**Calculated distance to the site's neighbours and substitution energy of lead-doped crystals**

The table below lists the distance to the site's neighbours and substitution energy of 18 lead-doped crystals, as calculated with PBEsol in the unnamed code.

```
crystal     crystal structure                                                               defect  mean distance to neighbours (Å)  substitution energy (eV)
InNi                   P6/mmm                                           Pb-doped, cell of 36 atoms                           2.6211                     0.415
NaTiO2                    R3m                                           Pb-doped, cell of 28 atoms                           2.4050                     5.760
Ba2In2O5                 Ima2                                           Pb-doped, cell of 36 atoms                           2.2748                     1.943
GaInN2                  P-4m2  Pb-doped, −0.5% biaxial strain in the (001) plane, cell of 32 atoms                           2.2069                     2.116
CdP2                   Pna2_1                                           Pb-doped, cell of 24 atoms                           2.5864                     1.747
Ti3In                P6_3/mmc                                           Pb-doped, cell of 24 atoms                           2.9395                     0.176
Al2O3                     R3m                                           Pb-doped, cell of 35 atoms                           2.2912                     6.377
La4InTe3               I4/mmm                                           Pb-doped, cell of 32 atoms                           3.2195                    -0.577
La2Sb                  I4/mmm                                           Pb-doped, cell of 30 atoms                           3.3712                     1.311
Ca2SnO4                  Pbam                                           Pb-doped, cell of 28 atoms                           2.2022                     2.516
Zn2GaNO2               Cmc2_1                                           Pb-doped, cell of 36 atoms                           2.1956                     3.634
Cd2Sn2Sb3P                 C2                                           Pb-doped, cell of 32 atoms                           2.8320                     0.538
Bi4Sb2Te9                   –                                    Pb-doped, sheet, cell of 30 atoms                           3.1710                     0.067
In3AgP2Te2              P-4m2                                           Pb-doped, cell of 32 atoms                           2.8440                     1.074
GeO2                 P4_2/mnm                                           Pb-doped, cell of 24 atoms                           2.0945                     3.829
MnAl12                   Im-3                                           Pb-doped, cell of 26 atoms                           2.9066                     1.407
Al7Cu                    P2/m                                           Pb-doped, cell of 32 atoms                           2.9728                     1.432
PdSe2                    Pa-3                                           Pb-doped, cell of 24 atoms                           2.9354                     0.890
```

As a rule, those crystals whose substitution energy is higher have a distance to the site's neighbours that is smaller. Not every crystal fits. Pb-doped Al7Cu has a higher substitution energy than Pb-doped InNi (1.432 eV against 0.415 eV), but a larger distance to the site's neighbours (2.9728 Å against 2.6211 Å). The energies listed refer to neutral defects and to exchange of atoms with the pure elements.